For 9 crystals of two elements, the table gives the maximum atomic orbital moment and maximum atomic spin moment as we calculate them with PBEsol+SOC, using VASP 6.6.1. Before these calculations, PBEsol relaxes all crystal structures.

```
crystal   structure  max. orbital moment of an atom (μB)  max. spin moment of an atom (μB)
NiCu          P-3m1                                0.032                               0.4
AlFe      CsCl type                                0.043                               0.7
NiF3            R-3                                0.091                               1.2
Fe3Sn      P6_3/mmc                                0.058                               2.2
NiCl3          R-3c                                0.041                               0.5
Ni2Pd     CdI2 type                                0.066                               0.7
CoNi         P4/mmm                                0.081                               1.6
MnNi3    Cu3Au type                                0.019                               3.1
Co3Pt2        P-3m1                                0.098                               1.8
```

The maximum atomic orbital moment is largest for Co3Pt2, at 0.098 μB, and smallest for MnNi3, at 0.019 μB. We find no clear link between maximum atomic orbital moment and maximum atomic spin moment here.